Crystals that contain sulfur compared by effective hole mass, effective electron mass and band gap

The table below lists the effective hole mass, effective electron mass and band gap of 6 crystals that contain sulfur, calculated with WC in GPAW 26.7.0. All structures were first relaxed with PBE, and the properties were then calculated on those geometries. Unlike the other columns, the mean atomic mass comes from the formula alone and not from the calculations.

```
crystal          hole mass (mₑ)  electron mass (mₑ)  mean atomic mass (u)  band gap (eV)
ZrSn3S8 (R-3m)              0.9                 0.5                  58.7           0.51
TiSn3S8 (R-3m)              0.9                 0.7                  55.0           0.44
In3SbS4 (I-43m)             0.5                 0.3                  74.3           0.55
Mg6Te5S (Cm)                0.5                 0.2                  68.0           1.81
CdZnS2 (P3m1)               0.4                 0.1                  60.5           1.14
Ge3TeSeS (P3m1)             0.3                 0.4                  76.1           0.39
```

The effective electron mass and the band gap largely move against each other, and a smaller band gap is found mostly among the crystals whose effective electron mass is larger. Not every pair follows it, however. For ZrSn3S8 the effective electron mass is 0.5 mₑ and for Ge3TeSeS it is 0.4 mₑ, so ZrSn3S8 has the larger effective electron mass, but its band gap of 0.51 eV is larger than the 0.39 eV found for Ge3TeSeS. The largest band gap in the set belongs to Mg6Te5S (1.81 eV), and the smallest belongs to Ge3TeSeS (0.39 eV).